## Calculated elastic constant C12 and elastic constant C11 of crystals that contain cobalt

None of the numbers below were measured. The elastic constant C12 and elastic constant C11 of these 8 crystals that contain cobalt were calculated with PET-OMat-S in UPET.

```
crystal    structure  C12 (GPa)  C11 (GPa)
FeCoNiPt      P4/mmm      132.9      280.2
CoCuGe2O6         R3      188.9      257.8
TiCoNiSi6       I4mm       78.3      208.9
Mn2FeCo        F-43m      159.5      199.3
CoRu2Si6       P-3m1      127.0      197.9
CeFeCoGe2      I-4m2       86.2      191.6
ScZrMnCo        P4mm       79.8      173.3
CaCoNiGe2      I-4m2       35.7      138.1
```

A higher elastic constant C11 mostly comes with a higher elastic constant C12. Not every crystal fits. TiCoNiSi6 has an elastic constant C11 of 208.9 GPa and CoRu2Si6 one of 197.9 GPa, so the elastic constant C11 of TiCoNiSi6 is higher. Yet the elastic constant C12 of TiCoNiSi6 is lower: 78.3 GPa against 127.0 GPa.

Whether all of these crystals can be made remains an open question that calculations of this kind do not answer, and some exist only on paper.